In the table below are the bulk moduli of 10 crystals of space group Pm-3m that contain aluminium. These values were not taken from elsewhere but calculated by us with PBEsol in the unnamed code. We list the mean atomic mass only for reference, since it follows from the chemical formula and not from the calculations.

| crystal | bulk modulus (GPa) | mean atomic mass (u) |
|---|---|---|
| Sc3Al | 68 | 40.46 |
| YAl3 | 82 | 42.46 |
| ZrAl3 | 109 | 43.04 |
| TiAl3 | 112 | 32.20 |
| AuAl | 129 | 111.98 |
| CuAl | 130 | 45.26 |
| AlPt | 202 | 111.03 |
| Co3Al | 207 | 50.95 |
| OsAl | 252 | 108.61 |
| AlPt3 | 253 | 153.06 |

In most cases, the crystals whose bulk modulus is higher are also those whose mean atomic mass is higher. This tendency does not hold everywhere. Co3Al has a higher bulk modulus than AuAl (207 GPa against 129 GPa), yet its mean atomic mass of 50.95 u is lower than the 111.98 u of AuAl.

Among these crystals, AlPt3 has the highest bulk modulus, at 253 GPa, while Sc3Al has the lowest, at 68 GPa. The mean atomic mass of AuAl and of CuAl differs clearly (111.98 u and 45.26 u) even though their bulk modulus is nearly identical (129 GPa and 130 GPa).